**Calculated longitudinal speed of sound, density, Young's modulus and volume per atom of crystals that contain magnesium**

Below are longitudinal speed of sound, density, Young's modulus and volume per atom of 12 crystals that contain magnesium, calculated with PET-OMat-S using UPET 0.3.1.

\begin{tabular}{lrrrrr}
\hline
crystal & structure & longitudinal speed of sound (km/s) & density (g/cm³) & Young's modulus (GPa) & volume per atom (Å³) \\
\hline
Mg2CrMoN4 & P-3m1 & 9.10 & 5.65 & 424.44 & 9.27 \\
Mg2CrMoN4 & P-6m2 & 9.08 & 5.65 & 422.53 & 9.28 \\
MgMn6Ga3As3 & P-6m2 & 5.56 & 7.02 & 181.43 & 14.34 \\
MgVP2 & P6\_3/mmc & 6.55 & 3.54 & 107.78 & 16.11 \\
Mg2CdC3N6 & C2/m & 6.43 & 3.24 & 88.04 & 11.99 \\
Mg2Zn2Te2SeS & Pm & 4.10 & 4.13 & 48.92 & 27.45 \\
MgCdHg3Se5 & Imm2 & 3.15 & 6.31 & 40.37 & 29.81 \\
MgHg4Se5 & I-4m2 & 3.02 & 6.76 & 40.01 & 30.00 \\
Mg4Cd4Te5Se3 & Pm & 3.51 & 4.52 & 36.21 & 32.63 \\
MgCdHg3Te5 & Imm2 & 2.84 & 6.29 & 35.59 & 36.33 \\
Mg4HgTe5 & I-4 & 3.25 & 4.44 & 28.00 & 35.01 \\
Cs2MgPbBr6 & P4/mmm & 2.73 & 4.24 & 23.17 & 38.28 \\
\hline
\end{tabular}

Crystals with a higher Young's modulus mostly have a smaller volume per atom. Compare MgMn6Ga3As3 with Mg2CdC3N6. MgMn6Ga3As3 has the higher Young's modulus, 181.43 GPa against 88.04 GPa, and still its volume per atom of 14.34 Å³ is larger than the 11.99 Å³ of Mg2CdC3N6.